We calculated Young's modulus and Debye temperature for 14 crystals of three elements with PBEsol, using GPAW, and put the results in the table below. The mean atomic mass is fixed by the formula alone and isn't an output of the calculations.

```
crystal      structure  Young's modulus (GPa)  elastic Debye temperature (K)  mean atomic mass (u)
Mg3BiAs           C2/m                     50                          226.4                  71.4
B4SbAs3          P-43m                    262                          606.2                  48.7
KNa2Bi         Heusler                     30                          182.7                  73.5
LiZnSb    half-Heusler                     73                          285.9                  64.7
Ni8WMo            P4/m                    279                          459.6                  74.9
ScNiSb    half-Heusler                    183                          412.1                  75.1
Ge4Te3Se            Pm                     79                          257.4                  94.0
SiGe2Sn          P-4m2                     99                          326.8                  73.0
Ti3GaC2       P6_3/mmc                    323                          715.4                  39.6
K2AgAs            Cmcm                     31                          192.9                  65.2
Ti3MoC4         I4/mmm                    523                          917.9                  35.9
CsGaS2            C2/c                     20                          156.4                  66.7
Ca2LiIn        Heusler                     52                          288.7                  50.5
MgPbSe2           R-3m                     79                          246.3                  97.4
```

There's a general trend here: the higher the Debye temperature, the higher the Young's modulus, more or less. It doesn't hold for Ca2LiIn compared with MgPbSe2. Its Debye temperature is higher (288.7 K against 246.3 K), yet its Young's modulus, at 52 GPa, is lower than that of MgPbSe2, at 79 GPa. Of all the crystals listed, Ti3MoC4 comes out with the highest Debye temperature, 917.9 K, while CsGaS2 has the lowest, 156.4 K.